Calculations with PET-OMat-S in UPET gave the change in volume per atom and distance to the site's neighbours shown here. The table contains 9 point defects in crystals that contain zirconium.

| crystal | crystal structure | defect | change in volume (%) | mean distance to neighbours (Å) |
|---|---|---|---|---|
| SrZrO3 | Pnma | Se-doped, cell of 40 atoms | 3.68 | 2.514 |
| ZrHfTi2O8 | Pm | Nb-doped, cell of 24 atoms | 2.18 | 1.977 |
| ZrHfO4 | P-4m2 | 6.25% F | 0.31 | 2.196 |
| Zr2V3Fe | R-3m | Na-doped, cell of 24 atoms | 0.20 | 3.074 |
| Zr | hcp | 6.25% Hf | −0.27 | 3.197 |
| Zr3Au | Pm-3n | Pd-doped, cell of 32 atoms | −0.31 | 3.074 |
| ZrGeTe | P4/nmm | 25% Hf | −0.37 | 2.961 |
| ZrCdO3 | R3c | Nb-doped, cell of 30 atoms | −0.70 | 2.050 |
| ZrSiO4 | I4_1/a | V-doped, cell of 24 atoms | −2.61 | 2.157 |

Zr with 6.25% Hf has the largest distance to the site's neighbours, with 3.197 Å. Nb-doped ZrHfTi2O8 has the smallest, with 1.977 Å. The change in volume per atom and the distance to the site's neighbours show no clear relation in this table. A mean distance to the site's neighbours of 2.179 Å holds for the 5 crystals that contain oxygen. The remaining crystals give a mean of 3.076 Å.